# Calculated values of density, lattice parameter a and formation energy for crystals of the Cu3Au type

For 14 crystals of the Cu3Au type, the table gives the density, lattice parameter a and formation energy. The values come from calculations with r2SCAN+SOC, carried out in the unnamed plane-wave code. The mean atomic mass is not a result of the calculations. It follows directly from the formula.

| crystal | mean atomic mass (u) | density (g/cm³) | a (Å) | formation energy (eV/atom) |
|---|---|---|---|---|
| AlCu3 | 54.4 | 7.48 | 3.64 | −0.190 |
| Zn3Al | 55.8 | 6.24 | 3.90 | 0.044 |
| Cu3Ge | 65.8 | 8.84 | 3.67 | 0.031 |
| Cu3As | 66.4 | 8.66 | 3.71 | 0.041 |
| Cu3Pd | 74.3 | 9.96 | 3.67 | −0.102 |
| Cu3Pt | 96.4 | 12.83 | 3.68 | −0.148 |
| CuAg3 | 96.8 | 10.14 | 3.99 | 0.087 |
| Cu3Au | 96.9 | 12.41 | 3.73 | −0.054 |
| Ag3Pd | 107.5 | 10.77 | 4.05 | −0.073 |
| TaRu3 | 121.0 | 13.85 | 3.87 | −0.204 |
| TaRh3 | 122.4 | 14.10 | 3.86 | −0.647 |
| Ag3Pt | 129.7 | 12.97 | 4.05 | 0.003 |
| TaIr3 | 189.4 | 21.24 | 3.90 | −0.740 |
| TaPt3 | 191.5 | 20.35 | 3.97 | −0.554 |

Crystals with a higher formation energy tend to have a lower density. Ag3Pt and AlCu3 form an exception. The formation energy of Ag3Pt (0.003 eV/atom) is higher than that of AlCu3 (−0.190 eV/atom). Even so, the density of Ag3Pt (12.97 g/cm³) is higher than that of AlCu3 (7.48 g/cm³). The formation energy ranges from −0.740 eV/atom for TaIr3 to 0.087 eV/atom for CuAg3.